### Computed density of states near the Fermi level and shear modulus for crystals of space group R3m

All density of states near the Fermi level and shear modulus values for the 12 crystals of space group R3m below were calculated in CP2K at the LDA level.

| crystal | DOS within 0.2 eV of the Fermi level (states/eV per atom) | shear modulus (GPa) |
|---|---|---|
| AlSbPN | 0.23 | 39.0 |
| Hg2TeS | 0.08 | 13.3 |
| Ge5Sn2C | 0.08 | 49.9 |
| AlBSbAs | 0.31 | 58.6 |
| GeSn2C | 0.15 | 42.1 |
| ZrTiPTe2 | 0.43 | 33.8 |
| AlInSbN | 0.21 | 24.2 |
| InBiSb2Te6 | 0.08 | 15.6 |
| InBP2 | 0.10 | 44.3 |
| InTlTe3 | 0.48 | 11.0 |
| ScInGeTe4 | 0.33 | 10.0 |
| In2GeTe3S | 0.22 | 22.2 |

Among the entries, AlBSbAs has the highest shear modulus at 58.6 GPa, while ScInGeTe4 has the lowest, at 10.0 GPa. No evident connection between the shear modulus and the density of states near the Fermi level emerges from these data. Averaged over the 6 entries that contain tellurium, the shear modulus is 17.6 GPa, compared with 43.0 GPa for the rest.